Calculated density, mean nearest-neighbour distance and minimum direct gap for crystals of space group C2/m

In the following table, 14 crystals of space group C2/m are compared by their density, mean nearest-neighbour distance and minimum direct gap. These values come from calculations with vdW-DF-cx in SIESTA 5.4.2. The mean atomic mass in the table is not a result of the calculations. It follows directly from the formula of each crystal.

```
crystal    density (g/cm³)  mean nearest-neighbour distance (Å)  minimum direct gap (eV)  mean atomic mass (u)
HfSnPb2O6             9.64                               2.1821                      2.4                 80.76
Sr2HfSnO6             6.93                               2.1579                      3.8                 56.84
ZrHfSe4               6.53                               2.6766                      0.3                 97.60
GaInO3                6.52                               1.9922                      1.1                 46.51
WMoS4                 6.40                               2.4112                      1.6                 68.01
Ba2LaNbO6             6.24                               2.1804                      3.2                 60.25
Ga2O3                 5.76                               1.8861                      2.0                 37.49
Y2O3                  5.50                               2.2311                      4.2                 45.16
AgAsBr4               4.97                               2.7119                      1.1                 83.73
LiAsBr4               4.16                               2.6823                      2.0                 66.91
AgSbCl4               3.81                               2.6959                      1.5                 61.91
YCl3                  2.69                               2.6363                      4.5                 48.81
Na2CO3                2.51                               1.6884                      4.2                 17.66
AlCl3                 2.47                               2.3518                      5.0                 33.33
```

On the whole, the mean atomic mass tends to be higher where the mean nearest-neighbour distance is larger. YCl3 and HfSnPb2O6 go against this tendency. YCl3 has the larger mean nearest-neighbour distance of the two (2.6363 Å against 2.1821 Å), but its mean atomic mass (48.81 u) is lower than that of HfSnPb2O6 (80.76 u). AlCl3 and Sr2HfSnO6 also go against the tendency. Although AlCl3 has a larger mean nearest-neighbour distance than Sr2HfSnO6, at 2.3518 Å versus 2.1579 Å, the mean atomic mass of AlCl3 is lower, with 33.33 u against 56.84 u for Sr2HfSnO6. Looking at the mean nearest-neighbour distance, the two ends of the range are AgAsBr4 with 2.7119 Å and Na2CO3 with 1.6884 Å.